We computed volumes per atom with PBE in the unnamed plane-wave code for 20 crystals of space group R-3m, and the table gives the results. The formula alone gives the mean atomic mass, so that column does not depend on the calculations.

| crystal | mean atomic mass (u) | volume per atom (Å³) |
|---|---|---|
| Ge2Sn3 | 100.28 | 31.39 |
| Ta5C2N3 | 97.08 | 11.00 |
| Ba2N | 96.22 | 35.50 |
| NaBiS2 | 74.02 | 24.46 |
| Li2MgCdAg4 | 72.76 | 17.72 |
| Li2Pd3Se8S | 71.21 | 21.86 |
| LiBiS2 | 70.01 | 21.76 |
| Zn6As3P | 64.80 | 20.38 |
| AlAuO2 | 63.99 | 11.31 |
| GeSnS2 | 63.86 | 22.48 |
| FePtSi4 | 60.54 | 14.49 |
| HfSnO4 | 60.20 | 11.21 |
| Mn3SnC | 59.11 | 12.09 |
| TiNbAl2Ni4 | 53.69 | 13.16 |
| Zr3Nb2N5 | 52.95 | 11.57 |
| Ge3SnC4 | 48.08 | 13.78 |
| In4SiGe3O14 | 42.24 | 10.67 |
| Ca3Zn2O5 | 33.10 | 12.35 |
| TiVC2 | 30.71 | 9.52 |
| B13C2 | 10.97 | 7.46 |

The volume per atom and the mean atomic mass move in the same direction for most of these crystals, with a larger volume per atom generally meaning a higher mean atomic mass. Look at GeSnS2 and Ta5C2N3 to see that the rule is not strict: GeSnS2 has a larger volume per atom (22.48 Å³ against 11.00 Å³), but a lower mean atomic mass (63.86 u against 97.08 u). Compare Ta5C2N3 and HfSnO4: almost equal in volume per atom (11.00 Å³ against 11.21 Å³), but well apart in mean atomic mass (97.08 u against 60.20 u). At one end of the volume per atom range we find Ba2N with 35.50 Å³, and at the other end B13C2 with 7.46 Å³.